Results for crystals that contain tellurium: bulk modulus, volume per atom and density

SIESTA was used with LDA to calculate the bulk modulus, volume per atom and density of 9 crystals that contain tellurium. The table gives the results.

<table>
<tr><th>crystal</th><th>structure</th><th>bulk modulus (GPa)</th><th>volume per atom (Å³)</th><th>density (g/cm³)</th></tr>
<tr><td>Ni2TeSe</td><td>P4mm</td><td>68</td><td>17.711</td><td>7.6</td></tr>
<tr><td>ZnTe</td><td>rock salt</td><td>70</td><td>22.574</td><td>7.1</td></tr>
<tr><td>Zn2TeSe</td><td>R3m</td><td>61</td><td>24.974</td><td>5.6</td></tr>
<tr><td>Zn3CdTe2SeS</td><td>P3m1</td><td>59</td><td>25.369</td><td>5.5</td></tr>
<tr><td>In3AuP2Te2</td><td>P-4m2</td><td>63</td><td>28.445</td><td>6.3</td></tr>
<tr><td>Hg2TeS</td><td>P3m1</td><td>57</td><td>28.993</td><td>8.0</td></tr>
<tr><td>InAgTeSe</td><td>I2_12_12_1</td><td>56</td><td>29.323</td><td>6.1</td></tr>
<tr><td>In2Te3</td><td>Imm2</td><td>33</td><td>34.347</td><td>5.9</td></tr>
<tr><td>HgTe</td><td>wurtzite</td><td>48</td><td>34.449</td><td>7.9</td></tr>
</table>

In volume per atom, HgTe leads the table with 34.449 Å³. Ni2TeSe comes last with 17.711 Å³. Where the bulk modulus is higher, the volume per atom is mostly smaller. ZnTe and Ni2TeSe break the tendency. With 70 GPa, the bulk modulus of ZnTe is higher than the 68 GPa of Ni2TeSe. Its volume per atom, 22.574 Å³, is larger than the 17.711 Å³ of Ni2TeSe. The crystals that contain selenium number 4. They have a mean volume per atom of 24.344 Å³. For the rest it is 29.762 Å³.